Table of lattice parameter b, formation energy and lattice parameter a, calculated with PBE in VASP, covering 7 crystals of space group Fmmm that contain boron. The mean atomic mass is not a calculated result but follows from the formula.

<table>
<tr><th>crystal</th><th>b (Å)</th><th>formation energy (eV/atom)</th><th>a (Å)</th><th>mean atomic mass (u)</th></tr>
<tr><td>Ba3Co8B6</td><td>9.86</td><td>−0.07</td><td>5.361</td><td>55.8</td></tr>
<tr><td>Pr3Fe8B6</td><td>9.47</td><td>−0.26</td><td>5.135</td><td>55.0</td></tr>
<tr><td>Nd5Mn14B10</td><td>9.34</td><td>−0.23</td><td>5.292</td><td>55.1</td></tr>
<tr><td>TiReB</td><td>7.64</td><td>−0.60</td><td>4.661</td><td>81.6</td></tr>
<tr><td>FePtB</td><td>7.31</td><td>−0.05</td><td>4.581</td><td>87.2</td></tr>
<tr><td>CrFeB</td><td>7.06</td><td>−0.32</td><td>4.187</td><td>39.6</td></tr>
<tr><td>FeNiB</td><td>7.05</td><td>−0.25</td><td>4.203</td><td>41.8</td></tr>
</table>

There is a general tendency here for a larger lattice parameter b to go with a larger lattice parameter a. The trend fails for Pr3Fe8B6 and Nd5Mn14B10. Although the lattice parameter b of Pr3Fe8B6 is larger (9.47 Å, against 9.34 Å), its lattice parameter a is smaller, at 5.135 Å against 5.292 Å. Ba3Co8B6 has the largest lattice parameter a, at 5.361 Å. CrFeB has the smallest, at 4.187 Å. For the 4 entries that contain iron, the mean lattice parameter a comes to 4.527 Å, against 5.105 Å for the others.